## Volume per atom and density for crystals that contain silicon

This page gathers volume per atom and density for 6 crystals that contain silicon. None of these numbers are measured. They come from r2SCAN+D4 calculations run in VASP 6.6.1. The mean atomic mass does not come out of the calculations but follows from the chemical formula.

<table>
<tr><th>crystal</th><th>volume per atom (Å³)</th><th>mean atomic mass (u)</th><th>density (g/cm³)</th></tr>
<tr><td>SiO2 (rutile)</td><td>7.74</td><td>20.03</td><td>4.30</td></tr>
<tr><td>SiC (wurtzite)</td><td>10.26</td><td>20.05</td><td>3.25</td></tr>
<tr><td>SiF (R-3m)</td><td>11.50</td><td>23.54</td><td>3.40</td></tr>
<tr><td>TiSi (Cmmm)</td><td>14.54</td><td>37.98</td><td>4.34</td></tr>
<tr><td>SiSe (WC type)</td><td>19.98</td><td>53.53</td><td>4.45</td></tr>
<tr><td>YOs2Si2 (I4/mmm)</td><td>16.60</td><td>105.11</td><td>10.51</td></tr>
</table>

- SiSe comes out on top in volume per atom, at 19.98 Å³, while SiO2 sits at the bottom with 7.74 Å³.
- If you compare pairs of crystals, the one with the larger volume per atom mostly also has the higher mean atomic mass.
- The tendency does not hold for SiSe and YOs2Si2. The volume per atom of SiSe is 19.98 Å³ and that of YOs2Si2 is 16.60 Å³, but the mean atomic mass of SiSe (53.53 u) is lower than that of YOs2Si2 (105.11 u).